Results for band gap and mean nearest-neighbour distance of crystals of space group Amm2 that contain fluorine

Calculated values of the band gap and mean nearest-neighbour distance are reported here for 8 crystals of space group Amm2 that contain fluorine. All calculations were carried out in VASP at the rev-vdW-DF2 level.

| crystal | band gap (eV) | mean nearest-neighbour distance (Å) |
|---|---|---|
| NbAlF8 | 4.2 | 1.775 |
| ScNbF8 | 4.1 | 1.958 |
| NbInF8 | 3.7 | 1.986 |
| MoSiN2F4 | 2.4 | 1.711 |
| SnPbNF | 0.5 | 2.311 |
| SnPbSbF | 0.0 | 2.870 |
| SnPbAsF | 0.0 | 2.730 |
| SnPbPF | 0.0 | 2.636 |

Averaged over the 4 crystals that contain lead, the band gap is 0.1 eV, while the remaining crystals average 3.6 eV. Where the band gap is larger, the mean nearest-neighbour distance is mostly smaller. This tendency is not followed by ScNbF8 and MoSiN2F4. Although ScNbF8 has the larger band gap (4.1 eV, compared with 2.4 eV for MoSiN2F4), its mean nearest-neighbour distance of 1.958 Å is larger than the 1.711 Å of MoSiN2F4.